**Films that contain hafnium, calculated electron affinity, band gap and ionisation energy**

Values of electron affinity, band gap and ionisation energy are given for 7 films that contain hafnium. All were obtained from PBE calculations performed with CP2K 2026.2. The crystal structures were relaxed beforehand with PBEsol, a different method from the one used for these values.

| crystal | crystal structure | film | electron affinity (eV) | band gap (eV) | ionisation energy (eV) |
|---|---|---|---|---|---|
| HfSe2(001) | P2_1/c | 16.2 Å | 4.434 | 0.90 | 5.334 |
| Li2HfO3(010) | C2/c | 13.4 Å | 2.296 | 3.21 | 5.502 |
| ZrHfSe4(100) | I-4m2 | 7.9 Å | 5.132 | 0.38 | 5.514 |
| SrHfO3(001) | Pnma | 8.6 Å | 2.099 | 3.62 | 5.716 |
| ZrHfS4(010) | P2_1/m | 3.8 Å | 4.606 | 1.77 | 6.379 |
| HfTiO4(010) | P2_12_12 | 7.6 Å | 3.822 | 2.63 | 6.451 |
| HfCdAs2O8(100) | I-4m2 | 6.9 Å | 4.753 | 2.78 | 7.537 |

- Crystals with a larger electron affinity generally have a smaller band gap.
- Although HfCdAs2O8(100) has a larger electron affinity than HfSe2(001) (4.753 eV and 4.434 eV), its band gap of 2.78 eV is larger than the 0.90 eV of HfSe2(001).
- The largest and smallest values of the electron affinity are those of ZrHfSe4(100) (5.132 eV) and SrHfO3(001) (2.099 eV).
- The mean electron affinity is 3.243 eV for the 4 crystals that contain oxygen and 4.724 eV for the rest.